**Calculated density of states near the Fermi level, outward shift of the neighbours and maximum shift of a host atom for point defects in crystals that contain tungsten**

What this table holds is the density of states near the Fermi level, outward shift of the neighbours and maximum shift of a host atom of 6 point defects in crystals that contain tungsten. None of it is measured: every value comes from optB88-vdW calculations run in CP2K 2026.2.

```
crystal	crystal structure	defect	DOS within 0.4 eV of the Fermi level (states/eV per atom)	mean outward shift of neighbours (Å)	max. shift of a host atom (Å)
NbW2MoSe8	P-6m2	Nb-on-W antisite, cell of 36 atoms	0.355	0.041	0.05
TaWSe3S	P3m1	Se-on-S antisite, cell of 24 atoms	0.361	0.035	0.04
NbWTeSe3	P3m1	W vacancy, cell of 23 atoms	0.640	0.022	0.32
TaWMoS6	–	S vacancy (next to 1 Mo and 2 Ta), sheet, cell of 26 atoms	0.403	-0.012	0.08
Ta2WMoS8	Pmm2	S vacancy (next to 1 Mo and 2 Ta), cell of 23 atoms	0.409	-0.057	0.07
TaWTeS3	P3m1	W-on-S antisite (site 2 of 3), cell of 24 atoms	0.412	-0.246	0.29
```

There is a tendency here: where the density of states near the Fermi level is higher, the maximum shift of a host atom is usually larger too. An exception is the Se-on-S antisite in TaWSe3S: its density of states near the Fermi level is higher than that of the Nb-on-W antisite in NbW2MoSe8 (0.361 states/eV per atom against 0.355 states/eV per atom), yet its maximum shift of a host atom is smaller (0.04 Å against 0.05 Å). For the S vacancy in Ta2WMoS8 and the W-on-S antisite in TaWTeS3 the density of states near the Fermi level barely differs (0.409 states/eV per atom, 0.412 states/eV per atom), whereas the maximum shift of a host atom clearly does (0.07 Å, 0.29 Å). If you run down the column, the W vacancy in NbWTeSe3 has the highest density of states near the Fermi level at 0.640 states/eV per atom, and the Nb-on-W antisite in NbW2MoSe8 has the lowest at 0.355 states/eV per atom.